Results for crystals that contain zinc: formation energy, volume per atom and band gap

This table records the formation energy, volume per atom and band gap obtained for 11 crystals that contain zinc. All values were calculated with PBE in Quantum ESPRESSO 7.5.

| crystal | structure | formation energy (eV/atom) | volume per atom (Å³) | band gap (eV) |
|---|---|---|---|---|
| ZnGaAgAs2 | P2/m | 0.11 | 20.287 | 0.0 |
| ZnPt6Sn | P4/mmm | -0.35 | 15.894 | 0.0 |
| ZnCoTeO | R3m | -0.49 | 16.912 | 0.0 |
| ZnS | rock salt | -0.50 | 16.583 | 0.0 |
| SrMgZnN2 | P2/m | -0.50 | 14.185 | 1.0 |
| Zn2Cd3Se3S2 | Cm | -0.66 | 25.610 | 0.8 |
| Zn5Cd3O8 | Pm | -1.23 | 13.894 | 0.2 |
| MgZn2Cd2CoO6 | Cm | -1.31 | 13.645 | 0.0 |
| ZnCdW2O8 | P2 | -1.87 | 12.324 | 2.9 |
| Li2ZnSi2O6 | P2 | -2.38 | 12.885 | 4.1 |
| SrLaTaZnO6 | F-43m | -2.72 | 13.128 | 2.8 |

Of all entries, the formation energy of ZnGaAgAs2 was highest (0.11 eV/atom), and that of SrLaTaZnO6 was lowest (-2.72 eV/atom). A higher formation energy generally went together with a larger volume per atom. ZnPt6Sn was an exception when compared with Zn2Cd3Se3S2. Its formation energy was higher, -0.35 eV/atom against -0.66 eV/atom, and yet its volume per atom was smaller, 15.894 Å³ against 25.610 Å³. Averaged over the 6 crystals that contain oxygen, the formation energy was -1.67 eV/atom. For the remaining crystals the mean was -0.38 eV/atom.